I calculated the mean nearest-neighbour distance, formation energy and minimum direct gap of 8 crystals of space group P-6m2 with PBEsol in GPAW 26.7.0. The results are in the table. The mean atomic masses are taken from the formulas and were not calculated.

| crystal | mean nearest-neighbour distance (Å) | formation energy (eV/atom) | minimum direct gap (eV) | mean atomic mass (u) |
|---|---|---|---|---|
| Sc2ZnSnO6 | 2.01 | -2.435 | 0.546 | 37.00 |
| SiGeO4 | 1.65 | -2.106 | 3.852 | 27.45 |
| K3Br2Cl | 3.21 | -1.877 | 4.381 | 52.09 |
| KCdCClO3 | 1.88 | -1.521 | 1.467 | 35.28 |
| CsSr2AsI2 | 3.35 | -1.477 | 0.594 | 106.15 |
| GeSnO4 | 1.78 | -1.357 | 1.929 | 42.56 |
| Y2GaInS6 | 2.51 | -1.289 | 0.378 | 55.47 |
| BaLiP | 2.81 | -0.901 | 0.577 | 58.41 |

The mean nearest-neighbour distance ranges from 1.65 Å for SiGeO4 to 3.35 Å for CsSr2AsI2. In most cases, the crystal with the larger mean nearest-neighbour distance also has the higher mean atomic mass. Not every pair follows the tendency. Sc2ZnSnO6 has a larger mean nearest-neighbour distance than GeSnO4 (2.01 Å against 1.78 Å), yet its mean atomic mass of 37.00 u is lower than the 42.56 u of GeSnO4.